Results for crystals of two elements: density of states near the Fermi level and Fermi velocity

The following table covers 16 crystals of two elements. It shows their calculated density of states near the Fermi level and Fermi velocity, obtained with PBE in FLEUR MaX-R8.1. A different method, LDA, was used to relax the structures first. The mean atomic mass follows from the formula alone. No calculation of the crystal is needed for it.

<table>
<tr><th>crystal</th><th>structure</th><th>DOS within 0.2 eV of the Fermi level (states/eV per atom)</th><th>mean Fermi velocity (×10⁵ m/s)</th><th>mean atomic mass (u)</th></tr>
<tr><td>Na2H</td><td>CdI2 type</td><td>0.171</td><td>7.716</td><td>15.66</td></tr>
<tr><td>BeAl</td><td>WC type</td><td>0.390</td><td>11.489</td><td>18.00</td></tr>
<tr><td>VC</td><td>rock salt</td><td>0.531</td><td>4.890</td><td>31.48</td></tr>
<tr><td>CrC</td><td>rock salt</td><td>1.008</td><td>3.311</td><td>32.00</td></tr>
<tr><td>AlCo</td><td>CsCl type</td><td>0.381</td><td>3.393</td><td>42.96</td></tr>
<tr><td>GaSi</td><td>rock salt</td><td>0.405</td><td>13.595</td><td>48.90</td></tr>
<tr><td>GaSi</td><td>NiAs type</td><td>0.418</td><td>12.082</td><td>48.90</td></tr>
<tr><td>NbN</td><td>rock salt</td><td>0.466</td><td>8.702</td><td>53.46</td></tr>
<tr><td>MnCu2</td><td>P-3m1</td><td>0.982</td><td>3.502</td><td>60.68</td></tr>
<tr><td>ZrS</td><td>P4/nmm</td><td>0.645</td><td>5.262</td><td>61.64</td></tr>
<tr><td>LuMg3</td><td>Cu3Au type</td><td>0.752</td><td>5.379</td><td>61.97</td></tr>
<tr><td>Mn3Pd</td><td>Pmm2</td><td>1.249</td><td>2.288</td><td>67.81</td></tr>
<tr><td>MnPd</td><td>CsCl type</td><td>0.578</td><td>5.771</td><td>80.68</td></tr>
<tr><td>Ce3Al</td><td>Cu3Au type</td><td>3.032</td><td>1.404</td><td>111.84</td></tr>
<tr><td>Ce3Ga</td><td>Cu3Au type</td><td>2.955</td><td>1.479</td><td>122.52</td></tr>
<tr><td>Hg2H</td><td>CdI2 type</td><td>0.235</td><td>11.208</td><td>134.06</td></tr>
</table>

For the density of states near the Fermi level, the two ends of the range are Ce3Al and Na2H. Ce3Al sits at the top with 3.032 states/eV per atom, and Na2H sits at the bottom with 0.171 states/eV per atom. On the whole, a higher density of states near the Fermi level goes with a lower Fermi velocity in this table. A few crystals may not follow this. The tendency does not hold everywhere. Take MnPd and AlCo. The density of states near the Fermi level of MnPd is 0.578 states/eV per atom and that of AlCo is 0.381 states/eV per atom, so MnPd has the higher density of states near the Fermi level. Even so, the Fermi velocity of MnPd is higher than that of AlCo, 5.771 ×10⁵ m/s compared with 3.393 ×10⁵ m/s.